## Outward shift of the neighbours and maximum shift of a host atom for a set of point defects in crystals that contain nitrogen

The values in the table below are the outward shift of the neighbours and maximum shift of a host atom of 8 point defects in crystals that contain nitrogen, calculated with GFN1-xTB using tblite 0.8.0.

```
crystal     crystal structure                                             defect  mean outward shift of neighbours (Å)  max. shift of a host atom (Å)
Ti5C2N3                  C2/m         Ti vacancy (site 1 of 3), cell of 29 atoms                                  0.11                          0.131
Al2Ga4As5N                 Pm  As-on-Ga antisite (site 1 of 4), cell of 24 atoms                                  0.10                          0.586
Ti6CN5                   Cmmm         Ti vacancy (site 4 of 4), cell of 23 atoms                                  0.07                          0.108
HfTi4N5                  R-3m                Ti-on-Hf antisite, cell of 40 atoms                                  0.00                          0.056
Ti4C3N                   R-3m                  C-on-N antisite, cell of 32 atoms                                  0.00                          0.017
ZrTi7N4                  Amm2          N vacancy (site 1 of 3), cell of 23 atoms                                 −0.03                          0.132
TiN                 NiAs type                        N vacancy, cell of 47 atoms                                 −0.05                          0.093
Si2GeN4                P2_1/m                Si-on-Ge antisite, cell of 28 atoms                                 −0.11                          0.136
```

Sorting the table by maximum shift of a host atom does not bring the outward shift of the neighbours into any recognisable order.